Calculations with SevenNet-l3i5 in SevenNet 0.13.0 provide the lattice parameter c, elastic constant C12 and elastic constant C11 of the 7 crystals with the hcp structure gathered in the table below.

\begin{tabular}{lrrr}
\hline
crystal & c (Å) & C12 (GPa) & C11 (GPa) \\
\hline
Y & 5.71 & 27.7 & 55.60 \\
Sc & 5.20 & 33.6 & 94.70 \\
Al & 4.77 & 73.8 & 116.10 \\
Ti & 4.62 & 110.6 & 134.63 \\
Pd & 4.59 & 145.6 & 242.89 \\
Tc & 4.42 & 266.0 & 360.74 \\
Be & 3.61 & 124.7 & 227.19 \\
\hline
\end{tabular}

A tendency can be seen between the two properties, in that a larger lattice parameter c usually comes with a lower elastic constant C12. Compare Pd and Be. Although the lattice parameter c of Pd is larger (4.59 Å against 3.61 Å), its elastic constant C12 (145.6 GPa) is higher than the 124.7 GPa of Be. Among these crystals the lattice parameter c is largest for Y, at 5.71 Å, and smallest for Be, at 3.61 Å.